The volume per atom and density listed here for 6 crystals of space group Immm that contain barium are calculated values (PBE, VASP 6.6.1). The mean atomic mass is taken from the formula, not computed.

| crystal | volume per atom (Å³) | density (g/cm³) | mean atomic mass (u) |
|---|---|---|---|
| BaZr2O3 | 14.88 | 6.840 | 61.30 |
| BaZrO3 | 17.19 | 5.343 | 55.31 |
| Ba2ZnP2 | 29.55 | 4.518 | 80.40 |
| Ba3B2 | 37.44 | 3.846 | 86.72 |
| Ba2BiSb2 | 37.76 | 6.395 | 145.43 |
| Ba | 63.54 | 3.589 | 137.33 |

Of all entries, Ba reaches the largest volume per atom, 63.54 Å³, while BaZr2O3 has the smallest volume per atom, 14.88 Å³. Crystals with a larger volume per atom tend to have a higher mean atomic mass.

Not every pair fits. Although the volume per atom of BaZrO3 is larger than that of BaZr2O3 (17.19 Å³, 14.88 Å³), its mean atomic mass, 55.31 u, is lower than the 61.30 u of BaZr2O3. Close in volume per atom (37.44 Å³, 37.76 Å³), Ba3B2 and Ba2BiSb2 are clearly apart in mean atomic mass (86.72 u, 145.43 u).